Below are the outward shift of the neighbours, maximum shift of a host atom and defect formation energy of 9 indium vacancies in crystals that contain phosphorus. All values come from SevenNet-l3i5 calculations run in SevenNet 0.13.0.

| crystal | crystal structure | defect | mean outward shift of neighbours (Å) | max. shift of a host atom (Å) | defect formation energy (eV) |
|---|---|---|---|---|---|
| In3As2P | P3m1 | In vacancy (next to 3 As and 1 P), cell of 23 atoms | -0.299 | 0.309 | 2.130 |
| In6SbP5 | Cm | In vacancy (site 2 of 6), cell of 35 atoms | -0.294 | 0.440 | 1.510 |
| In8As7P | I-42m | In vacancy (next to 3 As and 1 P), cell of 31 atoms | -0.290 | 0.347 | 1.892 |
| Al2In2AsP3 | R3m | In vacancy (next to 4 P), cell of 31 atoms | -0.257 | 0.294 | 3.073 |
| Ga5In2P7 | Imm2 | In vacancy, cell of 27 atoms | -0.250 | 0.306 | 2.803 |
| GaIn3As2P2 | P3m1 | In vacancy (next to 4 P), cell of 31 atoms | -0.224 | 0.227 | 2.895 |
| In3AsP2 | P3m1 | In vacancy (next to 1 As and 3 P), cell of 23 atoms | -0.222 | 0.283 | 2.514 |
| In5AsP4 | R3m | In vacancy (site 5 of 5), cell of 29 atoms | -0.210 | 0.325 | 2.755 |
| Al3In3Sb4P2 | P3m1 | In vacancy (next to 3 P and 1 Sb), cell of 35 atoms | -0.127 | 0.296 | 2.267 |

The defect formation energy is highest for the In vacancy in Al2In2AsP3 (3.073 eV) and lowest for the In vacancy in In6SbP5 (1.510 eV). The maximum shift of a host atom and the defect formation energy mostly move in opposite directions here. A crystal with a larger maximum shift of a host atom usually has a lower defect formation energy. One exception is the In vacancy in Ga5In2P7 compared with the In vacancy in In3AsP2: the In vacancy in Ga5In2P7 has the larger maximum shift of a host atom of the two (0.306 Å against 0.283 Å), yet its defect formation energy is higher (2.803 eV against 2.514 eV). The maximum shift of a host atom barely differs between the In vacancy in Al2In2AsP3 (0.294 Å) and the In vacancy in Al3In3Sb4P2 (0.296 Å), yet the defect formation energy is 3.073 eV for the first and 2.267 eV for the second.

For the defects, we take the neutral charge state and measure energies against the pure elements as the source and sink of atoms.